## Table of mean nearest-neighbour distance, formation energy and density of states near the Fermi level for crystals that contain copper

The table below gives the mean nearest-neighbour distance, formation energy and density of states near the Fermi level of 13 crystals that contain copper, all calculated with WC in Quantum ESPRESSO 7.5.

```
crystal	structure	mean nearest-neighbour distance (Å)	formation energy (eV/atom)	DOS within 0.2 eV of the Fermi level (states/eV per atom)
CuPdO2	R-3m	1.9586	-0.4567	0.799
YCuO3	cubic perovskite	2.0252	-1.9079	0.203
LaCuO3	cubic perovskite	2.0724	-2.0684	0.223
AlCo2Cu	P-6m2	2.4639	0.0243	1.183
Al2CoCu	Heusler	2.4997	-0.3663	0.509
AlCoCuIr	F-43m	2.5174	-0.2393	1.011
ZnCu	CsCl type	2.5183	-0.0945	0.244
Al2CuRh	Heusler	2.5735	-0.6266	0.350
In2Cu2Au	P3m1	2.5875	-0.0898	0.257
Al3Cu	P4/mmm	2.6389	-0.1070	0.293
Al2CuAg	Heusler	2.6692	-0.0310	0.391
Al3Cu	Cmmm	2.7186	-0.0495	0.346
CuAgPdBi	F-43m	2.8351	0.0566	0.267
```

Crystals with a higher formation energy tend to have a larger mean nearest-neighbour distance as well, although the relation is not strict. One exception is AlCo2Cu: its formation energy of 0.0243 eV/atom is higher than the -0.1070 eV/atom of Al3Cu (P4/mmm), but its mean nearest-neighbour distance, 2.4639 Å, is smaller than that of Al3Cu (P4/mmm), 2.6389 Å. Splitting the table gives a mean formation energy of -1.4777 eV/atom for the 3 crystals that contain oxygen and of -0.1523 eV/atom for all others. In this table the highest formation energy belongs to CuAgPdBi (0.0566 eV/atom) and the lowest to LaCuO3 (-2.0684 eV/atom).